### Crystals of four elements: density, longitudinal speed of sound, elastic constant C11 and elastic constant C33

Values of density, longitudinal speed of sound, elastic constant C11 and elastic constant C33 for 10 crystals of four elements follow. They were calculated with MACE-MPA-0 in MACE 0.3.16.

| crystal | structure | density (g/cm³) | longitudinal speed of sound (km/s) | C11 (GPa) | C33 (GPa) |
|---|---|---|---|---|---|
| HfTiCN | P4mm | 9.407 | 7.297 | 513 | 509.8 |
| ZrNb2WN4 | P3m1 | 9.709 | 6.934 | 462 | 456.7 |
| ZrHfVN3 | P-3m1 | 9.222 | 6.622 | 400 | 375.5 |
| ScInC3N6 | R3c | 2.970 | 6.183 | 78 | 313.8 |
| Ba3Hf2SnO9 | P4/mmm | 7.718 | 5.931 | 280 | 279.4 |
| V2CoNiSi2 | P-4m2 | 5.584 | 7.074 | 282 | 267.1 |
| Na2TaNbO6 | R-3 | 5.610 | 6.028 | 252 | 236.2 |
| ZrNbPb2O6 | I4mm | 7.801 | 4.267 | 172 | 114.7 |
| LaLuBiP | R3m | 8.107 | 3.751 | 109 | 96.0 |
| In4CdAs4Te | R3m | 5.347 | 3.673 | 77 | 88.9 |

In most cases a crystal with a higher elastic constant C11 also has a higher longitudinal speed of sound. Ba3Hf2SnO9 is an exception: its elastic constant C11 is higher than that of ScInC3N6 (280 GPa against 78 GPa), yet its longitudinal speed of sound is lower (5.931 km/s against 6.183 km/s). Averaged over the 3 crystals that contain hafnium, the elastic constant C11 is 398 GPa. Over the others it is 205 GPa.